The table summarizes LDA results from Quantum ESPRESSO for the volume per atom and shear modulus of 7 crystals with the rock-salt structure that contain selenium.

```
crystal  volume per atom (Å³)  shear modulus (GPa)
SrSe                     28.7                   32
LaSe                     26.7                   36
YSe                      22.5                   39
MgSe                     19.6                   47
CaSe                     24.3                   38
SnSe                     25.6                   34
BaSe                     34.2                   24
```

At one end of the range sits MgSe, with a shear modulus of 47 GPa. At the other end is BaSe, with 24 GPa. Broadly, crystals with a larger volume per atom tend to have a lower shear modulus. LaSe does not fit this tendency: its volume per atom is larger than that of SnSe (26.7 Å³ against 25.6 Å³), yet its shear modulus is higher (36 GPa against 34 GPa). The series MgSe 47 GPa, CaSe 38 GPa, SrSe 32 GPa, BaSe 24 GPa shows the shear modulus dropping steadily as one element moves down its group. As a rule, volumes from LDA come out a little smaller than measured, which makes the densities a little too high.